### Calculated Grüneisen parameter, formation energy, entropy at 298 K and heat capacity at 300 K of crystals of space group Pm-3m

Using UPET at the PET-OMAD-S level, we obtained the Grüneisen parameter, formation energy, entropy at 298 K and heat capacity at 300 K of 7 crystals of space group Pm-3m, as listed below.

```
crystal	Grüneisen parameter at 300 K	formation energy (eV/atom)	entropy at 298 K (J/(K·mol of atoms))	isobaric heat capacity at 300 K (J/(K·mol of atoms))
Zr3TiC4	2.061	-0.87	16.9	19.18
Li8Se3S	1.398	-1.28	24.2	22.40
Li8SeS3	1.360	-1.33	21.5	21.84
Y4P3S	1.301	-1.86	27.8	23.00
CsK3Cl4	1.630	-1.96	47.1	25.82
Rb3KCl4	1.643	-1.97	46.9	25.90
Sr4TeS3	1.734	-2.01	38.6	24.64
```

At -0.87 eV/atom, the formation energy of Zr3TiC4 is the highest in the table. That of Sr4TeS3, -2.01 eV/atom, is the lowest. With few exceptions, the heat capacity at 300 K is lower where the formation energy is higher. Exceptions do occur. Li8Se3S has a higher formation energy than Li8SeS3 (-1.28 eV/atom against -1.33 eV/atom), yet its heat capacity at 300 K is higher (22.40 J/(K·mol of atoms) against 21.84 J/(K·mol of atoms)).